### Crystals of space group C2/m: effective hole mass and band gap

Listed here are effective hole mass and band gap for 16 crystals of space group C2/m. They were obtained from calculations with GPAW 26.7.0 at the PBE level. Unlike the other columns, the mean atomic mass is obtained from the formula and not computed.

```
crystal      mean atomic mass (u)  hole mass (mₑ)  band gap (eV)
TlBiSeS                    131.10            0.20           0.37
TiZnTl2S4                   81.28            0.56           0.44
Si3Ge2                      45.90            0.16           0.50
Na4CuAuP2                   51.80            0.49           0.54
Cs4LiAgBi2                 133.05            1.47           0.66
Sc4Al3N7                    25.63            0.44           0.66
Mg3SnPb2Se6                 89.99            0.25           0.70
Mg3Zn2Cd3S8                 49.84            0.55           0.79
Mg3Zn2Be3S8                 30.45            0.80           1.08
K4AgAuAs2                   76.38            1.54           1.11
InCdS2Br                    74.25            2.31           1.41
Ti3Bi4O12                   61.66            1.66           1.83
CsRbLu2Se4                 110.53            0.40           1.92
V2Cd2O7                     39.88            2.06           2.38
Mg9ZnCd2O12                 29.21            1.03           2.47
Y6TaNbO14                   46.88            1.76           3.02
```

A larger effective hole mass mostly goes with a larger band gap in this set. A counterexample is Cs4LiAgBi2 against CsRbLu2Se4: its effective hole mass is larger (1.47 mₑ against 0.40 mₑ), but its band gap of 0.66 eV is smaller than the 1.92 eV of CsRbLu2Se4. In this table the effective hole mass is largest for InCdS2Br and smallest for Si3Ge2, with values of 2.31 mₑ and 0.16 mₑ.